For each of 10 crystals of space group P3m1, the bulk modulus and Poisson's ratio were calculated with PBE using VASP and are given in the table below.

\begin{tabular}{lrr}
\hline
crystal & bulk modulus (GPa) & Poisson's ratio \\
\hline
MoSi3C4 & 214.8 & 0.23 \\
YScAlN3 & 191.2 & 0.26 \\
Al3CuPt & 124.3 & 0.26 \\
AlInP2 & 69.8 & 0.27 \\
AlRh & 143.8 & 0.32 \\
Cd2HgTe2S & 39.0 & 0.34 \\
MgCdSeS & 49.0 & 0.35 \\
Cd4TeSeS2 & 45.1 & 0.36 \\
Mg2ZnCdO4 & 109.9 & 0.36 \\
CdHg2S3 & 51.4 & 0.36 \\
\hline
\end{tabular}

The 5 crystals that contain cadmium have a mean Poisson's ratio of 0.35. The others average 0.27. Most crystals with a higher Poisson's ratio show a lower bulk modulus. Compare Mg2ZnCdO4 and Cd2HgTe2S. The Poisson's ratio is 0.36 for Mg2ZnCdO4 and 0.34 for Cd2HgTe2S, and the bulk modulus is 109.9 GPa for Mg2ZnCdO4 and 39.0 GPa for Cd2HgTe2S. The crystal with the higher Poisson's ratio thus has the higher bulk modulus, against the tendency.

The calculations do not address whether these crystals can all be made. Some have not been made.